Maximum zone-centre phonon frequency without LO shift, density and mean nearest-neighbour distance in a set of crystals of space group Imm2

This table collects calculated maximum zone-centre phonon frequency without LO shift, density and mean nearest-neighbour distance for 13 crystals of space group Imm2, obtained with PBE in CP2K.

| crystal | max. phonon at Γ, no LO shift (cm⁻¹) | density (g/cm³) | mean nearest-neighbour distance (Å) |
|---|---|---|---|
| TiMoN2 | 611 | 7.17 | 2.163 |
| ZrSi2Ge2C | 788 | 4.41 | 2.201 |
| Si3Ge | 488 | 3.07 | 2.381 |
| AlGa2As2P | 402 | 4.21 | 2.427 |
| Ga2InSbP2 | 340 | 4.73 | 2.478 |
| Ge3SnSe2S2 | 243 | 4.86 | 2.594 |
| In3AsP2 | 311 | 4.81 | 2.602 |
| In3As2P | 294 | 5.05 | 2.625 |
| La2AlPtGe2 | 334 | 7.48 | 2.763 |
| Ba2Si3 | 418 | 3.88 | 2.775 |
| TaNbSb2 | 225 | 9.88 | 2.815 |
| La2AlPtSn2 | 315 | 7.48 | 2.895 |
| La2AlPtPb2 | 296 | 8.96 | 2.921 |

Crystals with a larger mean nearest-neighbour distance mostly have a lower maximum zone-centre phonon frequency without LO shift. An exception is Ba2Si3, whose mean nearest-neighbour distance of 2.775 Å is larger than that of Ge3SnSe2S2 (2.594 Å), while its maximum zone-centre phonon frequency without LO shift, 418 cm⁻¹, is higher than that of Ge3SnSe2S2, 243 cm⁻¹.